**Calculated volume per atom and bulk modulus for crystals of space group Fm-3m that contain platinum**

Below are the volume per atom and bulk modulus of 7 crystals of space group Fm-3m that contain platinum, each calculated with r2SCAN using the unnamed code.

| crystal | volume per atom (Å³) | bulk modulus (GPa) |
|---|---|---|
| Au7Pt | 17.199 | 167 |
| AuPt7 | 15.528 | 256 |
| CoPt7 | 14.948 | 257 |
| MnFePt6 | 14.825 | 235 |
| Cu6PtAs | 12.650 | 162 |
| Cu6PdPt | 12.439 | 180 |
| NiCu6Pt | 11.900 | 184 |

For volume per atom, the range runs from 11.900 Å³ for NiCu6Pt up to 17.199 Å³ for Au7Pt. In this table, the bulk modulus and the volume per atom show no clear relation. The crystals that contain copper, 3 in number, average 12.330 Å³ in volume per atom, while the rest average 15.625 Å³.